Computed formation energy, volume per atom and density for crystals that contain ruthenium

For each of 14 crystals that contain ruthenium, the table gives the formation energy, volume per atom and density, computed with WC using the SIESTA code.

```
crystal                formation energy (eV/atom)  volume per atom (Å³)  density (g/cm³)
CoNiRu2 (P2/m)                               0.40                 12.46             10.7
NiCuRu2 (Pmmm)                               0.28                 12.31             10.9
NiRu2Mo (P2/m)                               0.21                 13.45             11.0
Ru5Mo (P-3m1)                                0.03                 13.82             12.0
NiRuGe4 (R-3m)                              -0.10                 16.29              7.6
NaCu3Ru2S6 (C2/m)                           -0.28                 19.10              4.4
FeRuSe4 (P2/m)                              -0.38                 17.48              7.5
TiRuTe (half-Heusler)                       -0.52                 19.06              8.0
Pt2Ru2Si3Ge (Pm)                            -0.59                 14.51             10.7
TiAlNiRu (P4mm)                             -0.68                 13.22              7.4
Al2NiRu (P4/mmm)                            -0.70                 12.64              7.0
TiRuSi (Pnma)                               -0.84                 14.28              6.9
MnRuO3 (R3c)                                -1.36                 10.01              6.8
Ca2LiRuO6 (I4/m)                            -2.03                 10.95              4.3
```

Knowing the formation energy of a crystal in this table tells one little about its volume per atom. For volume per atom, NaCu3Ru2S6 sits at the upper end of the table with 19.10 Å³ and MnRuO3 at the lower end with 10.01 Å³. It is worth remembering that such calculations say nothing about whether every one of these crystals can be synthesised. Some are known only as predictions.